# A table of volume per atom and net spin moment per atom for crystals that contain iron

Using PBE in the unnamed code, we obtained the volume per atom and net spin moment per atom of 9 crystals that contain iron. The table shows them. The column for mean atomic mass is derived from the formula rather than calculated.

| crystal | mean atomic mass (u) | volume per atom (Å³) | net moment per atom (μB) |
|---|---|---|---|
| Tl2FePb2O6 (I4/mmm) | 89 | 15.277 | 0.3 |
| Li4Mn3FeAs4O16 (Pm) | 29 | 11.851 | 0.7 |
| FeCO3 (R-3c) | 23 | 9.917 | 0.8 |
| FeCuTeO (P3m1) | 66 | 17.265 | 1.0 |
| MnFe5Ge2Sn2 (Cm) | 72 | 14.920 | 1.1 |
| MnFe2Ni (P2/m) | 56 | 10.870 | 1.1 |
| Fe3C (Pnma) | 45 | 9.451 | 1.4 |
| Mn2Fe4HgGe (R-3m) | 76 | 12.785 | 1.4 |
| Fe5Pd3Rh2 (P4/mmm) | 80 | 13.670 | 1.7 |

- A trend links the two properties. When the volume per atom is larger, the mean atomic mass is usually higher as well.
- An exception is FeCuTeO. Its volume per atom of 17.265 Å³ is larger than the 13.670 Å³ of Fe5Pd3Rh2. Its mean atomic mass of 66 u is lower than the 80 u of Fe5Pd3Rh2.
- FeCuTeO has the largest volume per atom, 17.265 Å³. Fe3C has the smallest volume per atom, 9.451 Å³.